We calculated the density of states near the Fermi level, distance to the site's neighbours and substitution energy of 10 aluminium-doped crystals with r2SCAN, running VASP, and the values are set out in the table below.

```
crystal  crystal structure                      defect  DOS within 0.4 eV of the Fermi level (states/eV per atom)  mean distance to neighbours (Å)  substitution energy (eV)
AuSnBi                P3m1  Al-doped, cell of 27 atoms                                                        0.5                            2.546                      0.11
LaZn             CsCl type  Al-doped, cell of 32 atoms                                                        0.9                            3.264                     -0.09
GaMo3                Pm-3n  Al-doped, cell of 32 atoms                                                        0.4                            2.763                     -0.31
YTi2Ga4             I4/mmm  Al-doped, cell of 28 atoms                                                        0.7                            2.789                      0.20
MoSiAs              P4/nmm  Al-doped, cell of 24 atoms                                                        0.5                            2.566                     -0.33
HfVSi               P4/nmm  Al-doped, cell of 24 atoms                                                        0.5                            2.681                      1.69
Li2GaAu              F-43m  Al-doped, cell of 32 atoms                                                        0.3                            2.670                     -0.01
CoNiSi4               Pmmn  Al-doped, cell of 24 atoms                                                        0.3                            2.484                      3.96
CoSi2             fluorite  Al-doped, cell of 24 atoms                                                        0.2                            2.496                      2.52
FeCo2Si            Heusler  Al-doped, cell of 32 atoms                                                        0.5                            2.499                      1.83
```

The distance to the site's neighbours ranged from 2.484 Å for Al-doped CoNiSi4 to 3.264 Å for Al-doped LaZn. Where the distance to the site's neighbours was larger, the density of states near the Fermi level was mostly higher too. This did not hold for Al-doped Li2GaAu and Al-doped FeCo2Si. The distance to the site's neighbours of Al-doped Li2GaAu was larger (2.670 Å against 2.499 Å), while its density of states near the Fermi level was lower (0.3 states/eV per atom against 0.5 states/eV per atom). Splitting the table into the 5 crystals that contain silicon and the rest gave mean values of the distance to the site's neighbours of 2.545 Å and 2.806 Å, respectively. The crystals Al-doped CoSi2 and Al-doped FeCo2Si had nearly the same distance to the site's neighbours, 2.496 Å and 2.499 Å, but clearly different values of the density of states near the Fermi level: 0.2 states/eV per atom and 0.5 states/eV per atom. Each defect was neutral, and its energy was taken relative to the pure elements with which atoms were exchanged.